For 10 crystals that contain nickel, the table gives elastic constant C44, longitudinal speed of sound, Debye temperature and Young's modulus. Everything in it was computed with MACE-MPA-0 in MACE 0.3.16.

```
crystal	C44 (GPa)	longitudinal speed of sound (km/s)	elastic Debye temperature (K)	Young's modulus (GPa)
NiAg9 (P-6m2)	23.75	3.554	223.62	79.3
NiAgPt2 (P4/mmm)	72.46	4.058	269.48	163.6
Mn2CoNiSb2 (R3m)	58.81	5.003	365.43	155.8
MnNi6Pd5 (P4/mmm)	112.35	5.068	367.50	177.1
Fe5NiRh4 (P4/m)	108.08	5.286	331.40	140.7
AlNiCu2 (P3m1)	56.32	5.351	390.58	139.1
Co2NiPd (R-3m)	62.87	5.487	409.74	202.8
V6NiCu (Pm-3)	49.68	5.495	406.27	148.6
Co2NiCu (R3m)	73.40	5.763	464.24	224.7
Ni7Cu (Fm-3m)	128.85	5.971	472.35	232.8
```

Broadly, the crystals with a higher Young's modulus are the ones with a higher Debye temperature, though there are exceptions. NiAgPt2 and AlNiCu2 go against it. The Young's modulus of NiAgPt2 is higher than that of AlNiCu2 (163.6 GPa and 139.1 GPa), but the Debye temperature of NiAgPt2 is lower: 269.48 K compared with 390.58 K.

The highest Young's modulus here belongs to Ni7Cu, at 232.8 GPa. The lowest Young's modulus belongs to NiAg9, at 79.3 GPa. Split the table by whether the crystals contain cobalt: the 3 that do average 194.4 GPa in Young's modulus, the others 154.5 GPa.